# Crystals that contain fluorine: density, band gap, static permittivity and maximum zone-centre phonon frequency without LO shift

The density, band gap, static permittivity and maximum zone-centre phonon frequency without LO shift given here for 9 crystals that contain fluorine are computed values. They come from PBE calculations carried out with VASP 6.6.1.

| crystal | structure | density (g/cm³) | band gap (eV) | static relative permittivity | max. phonon at Γ, no LO shift (cm⁻¹) |
|---|---|---|---|---|---|
| H4NF | P6_3mc | 0.996 | 5.96 | 4.00 | 3084.03 |
| Cs2NiF6 | Fm-3m | 3.889 | 1.69 | 5.47 | 591.79 |
| RbNaTiF6 | F-43m | 2.915 | 4.76 | 5.89 | 577.90 |
| RbAlF4 | P4/mbm | 3.587 | 6.92 | 7.34 | 643.26 |
| CaLiInF6 | P-31c | 3.665 | 5.41 | 7.40 | 502.48 |
| Rb2GeF6 | P-3m1 | 3.893 | 5.77 | 7.60 | 553.05 |
| Rb2ZrF6 | P-3m1 | 3.746 | 6.86 | 10.11 | 554.26 |
| LuYSe2F2 | R-3m | 6.082 | 1.87 | 16.50 | 415.56 |
| Zn3CdF8 | Pm-3m | 5.465 | 2.99 | 16.95 | 447.41 |

There is an inverse tendency between maximum zone-centre phonon frequency without LO shift and static permittivity. Crystals with a higher maximum zone-centre phonon frequency without LO shift mostly show a lower static permittivity. Compare Rb2ZrF6 with CaLiInF6. The maximum zone-centre phonon frequency without LO shift is 554.26 cm⁻¹ for Rb2ZrF6 and 502.48 cm⁻¹ for CaLiInF6. The static permittivity, however, is 10.11 for Rb2ZrF6 and 7.40 for CaLiInF6, so that of Rb2ZrF6 is higher. The static permittivity of Zn3CdF8 is the highest in this set, at 16.95. At the other end, H4NF has a static permittivity of 4.00.